Data: bulk modulus, Debye temperature and formation energy of crystals that contain barium

For each of 9 crystals that contain barium, the table gives bulk modulus, Debye temperature and formation energy. These are PBE results obtained with CP2K.

| crystal | structure | bulk modulus (GPa) | elastic Debye temperature (K) | formation energy (eV/atom) |
|---|---|---|---|---|
| BaSrHf2O6 | I-42m | 152.0 | 484 | −3.42 |
| BaSrZr2O6 | Fm-3m | 150.2 | 539 | −3.27 |
| BaTiO3 | R3m | 90.9 | 380 | −3.09 |
| Ba2ZrSnO6 | P4/mmm | 135.6 | 502 | −2.69 |
| BaSiO3 | Amm2 | 81.5 | 432 | −2.63 |
| BaSrTiSnO6 | Pmm2 | 117.8 | 503 | −2.58 |
| Ba2HfTiS6 | Fm-3m | 75.5 | 253 | −1.80 |
| BaCa2AsP | P4mm | 27.7 | 183 | −1.07 |
| BaLiH3 | cubic perovskite | 38.0 | 455 | −0.54 |

Bulk modulus: maximum 152.0 GPa (BaSrHf2O6), minimum 27.7 GPa (BaCa2AsP). As a tendency, bulk modulus is lower in crystals whose formation energy is higher. One exception: Ba2ZrSnO6, with formation energy −2.69 eV/atom, has a bulk modulus of 135.6 GPa, while BaTiO3, with formation energy −3.09 eV/atom, has 90.9 GPa. So Ba2ZrSnO6 has the higher formation energy but its bulk modulus is higher. Of the crystals listed, 6 contain oxygen. Their mean bulk modulus is 121.3 GPa, against 47.1 GPa for the others.

Some of these crystals exist only on paper. The calculations do not show whether each can be made.